# Computed work function, mean nearest-neighbour distance and surface energy for a set of films with (10-10) faces

Listed in this table are 15 films with (10-10) faces, together with their work function, mean nearest-neighbour distance and surface energy. All values were calculated with PBE using GPAW 26.7.0.

| crystal | crystal structure | film | work function (eV) | mean nearest-neighbour distance (Å) | surface energy (J/m²) |
|---|---|---|---|---|---|
| Pt2B(10-10) | P6_3/mmc | 5.1 Å | 5.6 | 2.0701 | 1.13 |
| CuSe(10-10) | NiAs type | 13.4 Å | 5.4 | 2.5608 | 0.41 |
| TlSe(10-10) | P6_3/mmc | 4.5 Å | 5.3 | 2.9636 | 0.14 |
| NbMnAs2(10-10) | P-3m1 | 6.2 Å | 4.8 | 2.5052 | 1.00 |
| CrTe(10-10) | NiAs type | 10.7 Å | 4.5 | 2.8280 | 0.42 |
| MoC(10-10) | NiAs type | 10.1 Å | 4.4 | 2.1484 | 2.15 |
| AlGa(10-10) | R-3m | 6.7 Å | 4.3 | 2.8399 | 0.59 |
| Al6CuPt2(10-10) | P-3m1 | 3.6 Å | 4.2 | 2.4479 | 1.47 |
| Al5Mo(10-10) | P6_322 | 8.5 Å | 4.1 | 2.6789 | 1.90 |
| TaSiC2(10-10) | P6_3mc | 8.4 Å | 4.0 | 1.9201 | 1.55 |
| TaNb2C3(10-10) | P-3m1 | 5.5 Å | 4.0 | 2.0530 | 3.14 |
| Al(10-10) | hcp | 4.9 Å | 4.0 | 2.7849 | 0.73 |
| ZrN(10-10) | NiAs type | 8.3 Å | 3.9 | 2.2460 | 1.53 |
| BaTaS3(10-10) | P6_3/mmc | 18.0 Å | 3.0 | 2.6567 | 0.22 |
| K(10-10) | P6_3/mmc | 4.1 Å | 2.3 | 4.5788 | 0.11 |

The values of mean nearest-neighbour distance lie between 1.9201 Å, found for TaSiC2(10-10), and 4.5788 Å, found for K(10-10). Crystals with a higher surface energy tend, on the whole, to have a smaller mean nearest-neighbour distance.

The tendency does not hold for Al5Mo(10-10) and Pt2B(10-10). With a surface energy of 1.90 J/m², Al5Mo(10-10) lies above Pt2B(10-10) at 1.13 J/m², yet the mean nearest-neighbour distance of Al5Mo(10-10) is larger, with 2.6789 Å against 2.0701 Å. Another departure concerns AlGa(10-10) and BaTaS3(10-10). Although AlGa(10-10) possesses the higher surface energy of the two, 0.59 J/m² as opposed to 0.22 J/m², its mean nearest-neighbour distance of 2.8399 Å is larger than that of BaTaS3(10-10), which is 2.6567 Å.